Volume per atom and band gap for a set of crystals that contain oxygen

The volume per atom and band gap listed here for 7 crystals that contain oxygen are calculated values (PBEsol, VASP). The mean atomic mass is taken from the formula, not computed.

```
crystal    structure  volume per atom (Å³)  band gap (eV)  mean atomic mass (u)
ZrHfW2O8        P2/m                  11.9           0.00                  63.8
LiVPO5          C2/m                  13.3           0.24                  21.1
CoBiO3          P4mm                  11.2           0.00                  63.2
ZrTiZn2O6       C2/m                  12.4           2.27                  36.6
LaY2Cu3O6       C2/m                  15.9           2.53                  50.3
CaZrSeO2      P4/mmm                  18.1           1.83                  48.5
LaIn2BiO6      P-3m1                  15.3           1.49                  67.4
```

Sorting by volume per atom roughly sorts by band gap as well, with larger band gaps mostly among crystals of larger volume per atom. The tendency fails for LaIn2BiO6 compared with ZrTiZn2O6. Its volume per atom is larger (15.3 Å³ against 12.4 Å³), but its band gap is smaller (1.49 eV against 2.27 eV).